Calculated formation energy and band gap on the k-point mesh for crystals that contain vanadium

The table covers 16 crystals that contain vanadium. Its columns give the formation energy and band gap on the k-point mesh, computed with PBE+U in VASP. Gaps under 0.1 eV are given as zero.

| crystal | structure | formation energy (eV/atom) | gap on the k-point mesh (eV) |
|---|---|---|---|
| La3VGa5O14 | P321 | -2.87 | 1.5 |
| VMn2CrO6 | P2_1/m | -2.19 | 0.6 |
| LiTmV2O6 | C2/c | -2.85 | 2.0 |
| La2VCoO6 | P2_1/c | -3.03 | 1.6 |
| SrV2F10 | C2 | -3.34 | 2.1 |
| V3Sb2O8 | P2_1/c | -2.08 | 1.0 |
| Sr3V2ZnO9 | P-3m1 | -2.75 | 1.5 |
| SrV2MnO7 | P2_1 | -2.45 | 0.6 |
| Sr4V3O10 | C2/m | -2.95 | 0.2 |
| CsRbVF5 | Cmcm | -3.13 | 2.5 |
| CsVHgF6 | Imma | -2.74 | 1.1 |
| SrVFeF7 | C2 | -3.31 | 2.2 |
| VMn2FeO6 | P-1 | -2.02 | 1.1 |
| V9Ag3O16 | P-4m2 | -2.09 | 0.0 |
| NaV6Cu2O12 | P-3 | -2.16 | 0.0 |
| NaSrV2O6 | P4/mmm | -2.59 | 0.0 |

Compare the formation energy with the band gap on the k-point mesh. In most cases the crystal whose formation energy is higher has the smaller band gap on the k-point mesh. VMn2FeO6 is an exception. Its formation energy is higher than that of NaSrV2O6 (-2.02 eV/atom against -2.59 eV/atom). Yet its band gap on the k-point mesh is larger: 1.1 eV against 0.0 eV. Another counter-example is CsVHgF6 compared with Sr4V3O10. The higher formation energy belongs to CsVHgF6, with -2.74 eV/atom against -2.95 eV/atom. Even so, CsVHgF6 has a band gap on the k-point mesh of 1.1 eV, which is larger than the 0.2 eV of Sr4V3O10.